### Young's modulus, bulk modulus and formation energy for crystals that contain calcium

Listed here are 15 crystals that contain calcium with their Young's modulus, bulk modulus and formation energy. All values were calculated with MACE-MPA-0 in MACE.

| crystal | structure | Young's modulus (GPa) | bulk modulus (GPa) | formation energy (eV/atom) |
|---|---|---|---|---|
| Ca4CdO5 | Immm | 164 | 106.25 | -2.72 |
| Ba3CaAs2O | P4/mmm | 29 | 27.82 | -1.32 |
| SrCaPI | Pmm2 | 19 | 29.87 | -1.20 |
| Ca2MgGe2Pb | I-4 | 33 | 37.43 | -0.29 |
| BaCaLi2H6 | Fm-3m | 112 | 52.70 | -0.54 |
| Ca2MgOsO6 | Fm-3m | 119 | 131.62 | -2.29 |
| SrCaO2 | Pnma | 104 | 83.77 | -2.88 |
| Ca2MgS3 | Immm | 98 | 60.04 | -1.88 |
| CaMg5GeSnO2 | Amm2 | 103 | 66.84 | -1.20 |
| CaTiTeO2 | P3m1 | 69 | 77.78 | -2.33 |
| CaZnCd2O4 | Amm2 | 55 | 85.82 | -1.67 |
| CaZn5O6 | P3m1 | 45 | 111.59 | -1.75 |
| Ca2MgSe3 | Immm | 81 | 51.21 | -1.74 |
| SrCaSb | I4/mmm | 56 | 33.68 | -0.92 |
| Ba3Ca3Hg4 | Amm2 | 23 | 21.77 | -0.43 |

Crystals with a higher Young's modulus mostly have a higher bulk modulus as well. One case against the tendency: BaCaLi2H6, with a higher Young's modulus than CaZn5O6 (112 GPa against 45 GPa), has a bulk modulus of 52.70 GPa, which is lower than the 111.59 GPa of CaZn5O6. A further exception is found for Ca2MgS3 and CaZnCd2O4: Ca2MgS3 has the higher Young's modulus (98 GPa against 55 GPa), yet its bulk modulus is lower, at 60.04 GPa compared with 85.82 GPa for CaZnCd2O4. CaZnCd2O4 and SrCaSb have nearly the same Young's modulus (55 GPa and 56 GPa) but clearly different values of bulk modulus (85.82 GPa and 33.68 GPa).